## Calculated distance to the site's neighbours and change in volume per atom of point defects in crystals that contain copper

The table gives the distance to the site's neighbours and change in volume per atom calculated for 8 point defects in crystals that contain copper. The calculations were performed with UPET at the PET-MAD-S 1.6 level.

```
crystal     crystal structure                      defect  mean distance to neighbours (Å)  change in volume (%)
CaCuO2                 P4/mmm  Te-doped, cell of 32 atoms                           2.0120                  4.15
Al5CuWMo               P4/mmm                      20% Ge                           2.7560                 -0.36
CuRh2Se4               spinel  Bi-doped, cell of 28 atoms                           2.6743                  1.54
CdCu2GeSe4              I-42m  Sb-doped, cell of 32 atoms                           2.6408                  2.12
Cu5Au2Pd               P4/mmm                      25% Hg                           2.7000                  1.37
Cu3AsSe4                I-42m   W-doped, cell of 32 atoms                           2.3697                  0.21
Zr6CuBi2                P-62m                    16.7% Hf                           3.2145                 -0.66
GaCd2CuS4               I-42m  Ag-doped, cell of 40 atoms                           2.5510                  1.42
```

A tendency for the change in volume per atom to be smaller in crystals whose distance to the site's neighbours is larger can be seen in the table. Contrary to this tendency, Bi-doped CuRh2Se4 has a larger distance to the site's neighbours than W-doped Cu3AsSe4 (2.6743 Å against 2.3697 Å), while its change in volume per atom is larger (1.54 % against 0.21 %). The smallest change in volume per atom is obtained for Zr6CuBi2 with 16.7% Hf, with -0.66 %, and the largest for Te-doped CaCuO2, with 4.15 %.